The table lists the longitudinal speed of sound, bulk modulus and maximum zone-centre phonon frequency without LO shift of 15 crystals that contain indium, as calculated with SevenNet-0 in SevenNet 0.13.0. The column of mean atomic masses is taken from the formulas and does not stem from the calculations.

\begin{tabular}{lrrrrr}
\hline
crystal & structure & longitudinal speed of sound (km/s) & bulk modulus (GPa) & max. phonon at Γ, no LO shift (cm⁻¹) & mean atomic mass (u) \\
\hline
AlIn3Tl2Sb6 & C222 & 3.0 & 37 & 255.18 & 125.9 \\
In2PTe & R-3m & 3.5 & 46 & 119.00 & 97.1 \\
In2TeS & R-3m & 3.1 & 50 & 113.37 & 97.3 \\
Ce2InO2 & I4/mmm & 4.2 & 73 & 355.81 & 85.4 \\
TaInO2 & P-6m2 & 4.0 & 116 & 607.95 & 81.9 \\
LiMn2InO4 & Pmm2 & 5.9 & 119 & 482.98 & 37.0 \\
ScNbInC & P6\_3mc & 5.2 & 121 & 523.07 & 66.2 \\
In2NiAuPd2 & P3m1 & 3.5 & 126 & 154.06 & 116.4 \\
InCu4Pd & F-43m & 4.2 & 131 & 310.00 & 79.2 \\
AlInCu2O4 & P-3m1 & 5.8 & 139 & 740.95 & 41.6 \\
ScInO3 & R-3c & 6.4 & 145 & 599.49 & 41.6 \\
ScZnInO4 & R3m & 6.3 & 146 & 584.62 & 41.3 \\
ScInSi2O7 & C2 & 7.5 & 150 & 1106.26 & 29.8 \\
ScInO3 & R3c & 6.6 & 158 & 598.66 & 41.6 \\
InFeO3 & R32 & 6.3 & 165 & 580.54 & 43.7 \\
\hline
\end{tabular}

Of all entries, the bulk modulus is highest for InFeO3 (165 GPa) and lowest for AlIn3Tl2Sb6 (37 GPa). The bulk modulus is mostly higher where the longitudinal speed of sound is higher.

This tendency is not followed by Ce2InO2 and In2NiAuPd2. Although Ce2InO2 has the higher longitudinal speed of sound (4.2 km/s against 3.5 km/s), its bulk modulus is lower (73 GPa against 126 GPa). The tendency is likewise not followed by LiMn2InO4 and InCu4Pd. The higher longitudinal speed of sound is found for LiMn2InO4 (5.9 km/s, compared with 4.2 km/s for InCu4Pd), while the bulk modulus of LiMn2InO4, 119 GPa, is lower than that of InCu4Pd, 131 GPa. When the 9 crystals that contain oxygen are taken separately, their mean bulk modulus is 135 GPa, against 85 GPa for all others.